Crystals of the Cu3Au type that contain platinum: lattice parameter a and density

Below are 18 crystals of the Cu3Au type that contain platinum. Their lattice parameter a and density were calculated with CHGNet 0.3.0. The program was the chgnet package. Unlike the other values, the mean atomic mass is fixed by the formula.

```
crystal,mean atomic mass (u),a (Å),density (g/cm³)
Pt3Pb,198.1,4.1328,18.642
Au3Pt,196.5,4.1165,18.710
AuPt3,195.6,4.0290,19.860
Pt3Sn,176.0,4.0621,17.439
InPt3,175.0,4.0507,17.490
GaPt3,163.7,3.9463,17.697
ZnPt3,162.7,3.9336,17.751
NiPt3,161.0,3.8845,18.243
FePt3,160.3,3.8927,18.048
VPt3,159.0,3.9145,17.612
TiPt3,158.3,3.9518,17.036
ScPt3,157.5,4.0212,16.094
AlPt3,153.1,3.9249,16.815
Ag3Pt,129.7,4.0931,12.560
PtRu3,124.6,3.8647,14.335
Cu3Pt,96.4,3.7299,12.343
Ni3Pt,92.8,3.6465,12.711
Fe3Pt,90.7,3.7325,11.579
```

As a rule, a higher density goes with a higher mean atomic mass in this table. Compare FePt3 with Pt3Sn. FePt3 has a density of 18.048 g/cm³, Pt3Sn one of 17.439 g/cm³. Still, FePt3 has a lower mean atomic mass, with 160.3 u against 176.0 u. Why is Pt3Sn less dense than FePt3, although its atoms are heavier? Density equals mean atomic mass divided by volume per atom. The volume per atom of Pt3Sn is 16.758 Å³, against 14.746 Å³ for FePt3. That difference accounts for the lower density. AuPt3 has the highest density, with 19.860 g/cm³. Fe3Pt has the lowest, with 11.579 g/cm³. Look at AlPt3 16.815 g/cm³, GaPt3 17.697 g/cm³, InPt3 17.490 g/cm³. Going down the group, the density neither rises nor falls throughout.